# Calculated density and lattice parameter a of crystals of space group P4/mmm that contain gold

For 6 crystals of space group P4/mmm that contain gold, the density and lattice parameter a were calculated with AM05, using SIESTA, and the results are collected in the following table.

| crystal | density (g/cm³) | a (Å) |
|---|---|---|
| InNi2Au | 12.6 | 3.9896 |
| LiCdAu6 | 16.0 | 4.0740 |
| InAg2Au | 12.3 | 4.0745 |
| InCu2Au | 12.1 | 4.0959 |
| InAuPd2 | 13.4 | 4.1100 |
| GaAu5P | 14.7 | 4.2385 |

The lattice parameter a ranges from 3.9896 Å for InNi2Au to 4.2385 Å for GaAu5P. In these data, knowledge of the density gives little indication of the lattice parameter a.